### Work function and surface energy of films that contain sulfur

The table lists the work function and surface energy of 13 films that contain sulfur, calculated with PBEsol in GPAW.

| crystal | crystal structure | film | work function (eV) | surface energy (J/m²) |
|---|---|---|---|---|
| BaNiS2(100) | P4/nmm | 8.7 Å | 3.987 | 0.72 |
| SnS(110) | rock salt | 6.1 Å | 4.013 | 0.57 |
| TiS(10-10) | NiAs type | 11.1 Å | 4.017 | 1.30 |
| PbSnS2(100) | C2/m | 14.4 Å | 4.058 | 0.45 |
| Al2CS(11-20) | R3m | 10.2 Å | 4.077 | 1.17 |
| Pb3SeS2(001) | Immm | 19.0 Å | 4.216 | 0.50 |
| Pb2SeS(11-20) | R-3m | 10.6 Å | 4.431 | 0.52 |
| FeS2(100) | Pnnm | 11.0 Å | 4.740 | 2.15 |
| NiS(11-20) | R3m | 18.8 Å | 5.244 | 0.81 |
| CoNiS2(10-10) | P-3m1 | 8.7 Å | 5.332 | 0.68 |
| Ta2S5(010) | Pmmn | 14.6 Å | 5.366 | 0.58 |
| NbS2(100) | rutile | 12.0 Å | 5.505 | 0.57 |
| ZnCuS2(11-20) | P3m1 | 7.3 Å | 5.861 | 0.54 |

Knowing the work function of a crystal in this table tells little about its surface energy. The work function is largest for ZnCuS2(11-20), at 5.861 eV, and smallest for BaNiS2(100), at 3.987 eV. TiS(10-10) and PbSnS2(100) share almost the same work function (4.017 eV and 4.058 eV). The surface energy still differs clearly, 1.30 J/m² for TiS(10-10) against 0.45 J/m² for PbSnS2(100).